The following table holds calculated formation energy and effective electron mass for 9 crystals of space group P-3m1 that contain chlorine. The calculations used r2SCAN and were run in VASP 6.6.1.

```
crystal      formation energy (eV/atom)  electron mass (mₑ)
Cs3Sr2PbCl9                      -2.317               0.758
Cs3SrPb2Cl9                      -2.034               0.522
KTlCl2                           -1.668               0.466
Li6NCl3                          -1.459               0.474
KAgCl2                           -1.373               0.394
NaAgCl2                          -1.355               0.443
RbAgCl2                          -1.352               0.377
CsAgCl2                          -1.338               0.366
Sc3C2Cl                          -1.243               0.468
```

The formation energy ranges from -2.317 eV/atom for Cs3Sr2PbCl9 to -1.243 eV/atom for Sc3C2Cl. The formation energy and the effective electron mass mostly move in opposite directions: crystals with a higher formation energy usually show a smaller effective electron mass.

Compare Sc3C2Cl and KAgCl2: the first has the higher formation energy, -1.243 eV/atom against -1.373 eV/atom, but its effective electron mass is larger, 0.468 mₑ against 0.394 mₑ. A mean formation energy of -1.896 eV/atom is found for the 3 crystals that contain caesium, compared with -1.408 eV/atom for the rest. The series NaAgCl2 -1.355 eV/atom, KAgCl2 -1.373 eV/atom, RbAgCl2 -1.352 eV/atom, CsAgCl2 -1.338 eV/atom replaces one element by the next one down its group, yet the formation energy rises at some steps and falls at others.